**Band gap and effective electron mass calculated for crystals that contain germanium**

For 6 crystals that contain germanium, we calculated the band gap and effective electron mass with rev-vdW-DF2, using VASP 6.6.1. The results are collected in the table below. The geometries were taken from a preceding relaxation with PBEsol. The mean atomic mass in the table is not a result of the calculations but follows directly from the formula.

```
crystal     structure  band gap (eV)  electron mass (mₑ)  mean atomic mass (u)
Si3GeO8          Immm            3.9               0.435                  23.7
Si3Ge3N8           Pm            3.1               0.370                  29.6
Ge5SnN8            Pm            1.5               0.215                  42.4
Ge2SnN4           R3m            1.0               0.147                  45.7
HfGe5N8            Pm            1.6               0.258                  46.7
K2Hg3Ge2S8         C2            1.4               0.373                  72.1
```

A larger band gap is mostly accompanied by a lower mean atomic mass in this set, though not in every case. An example that departs from the trend is HfGe5N8. Its band gap of 1.6 eV lies above the 1.5 eV of Ge5SnN8, yet its mean atomic mass is higher: 46.7 u against 42.4 u. The largest band gap in the table belongs to Si3GeO8 (3.9 eV), and the smallest to Ge2SnN4 (1.0 eV).